## Table of mean nearest-neighbour distance and longitudinal speed of sound for crystals of space group Pm-3m that contain sulfur

The table lists the calculated mean nearest-neighbour distance and longitudinal speed of sound of 11 crystals of space group Pm-3m that contain sulfur, obtained with PBE in Quantum ESPRESSO.

<table>
<tr><th>crystal</th><th>mean nearest-neighbour distance (Å)</th><th>longitudinal speed of sound (km/s)</th></tr>
<tr><td>Rb8Se3S</td><td>3.45</td><td>2.8</td></tr>
<tr><td>Rb8SeS3</td><td>3.41</td><td>2.9</td></tr>
<tr><td>Ba3MgS4</td><td>3.13</td><td>4.5</td></tr>
<tr><td>Sr4Se3S</td><td>3.12</td><td>4.4</td></tr>
<tr><td>Pb4Se3S</td><td>3.08</td><td>3.3</td></tr>
<tr><td>Sr4SeS3</td><td>3.06</td><td>4.8</td></tr>
<tr><td>Pb4SeS3</td><td>3.03</td><td>3.5</td></tr>
<tr><td>La4P3S</td><td>3.00</td><td>5.1</td></tr>
<tr><td>Sn4Se3S</td><td>3.00</td><td>4.0</td></tr>
<tr><td>La4PS3</td><td>2.96</td><td>5.0</td></tr>
<tr><td>Sc4SN3</td><td>2.35</td><td>9.0</td></tr>
</table>

Mean nearest-neighbour distance and longitudinal speed of sound tend to move in opposite directions, a larger mean nearest-neighbour distance mostly going with a lower longitudinal speed of sound. Although the mean nearest-neighbour distance of Ba3MgS4 is larger than that of Pb4SeS3 (3.13 Å against 3.03 Å), its longitudinal speed of sound is higher (4.5 km/s against 3.5 km/s). Sc4SN3 has the highest longitudinal speed of sound in the table, at 9.0 km/s, and Rb8Se3S the lowest, at 2.8 km/s.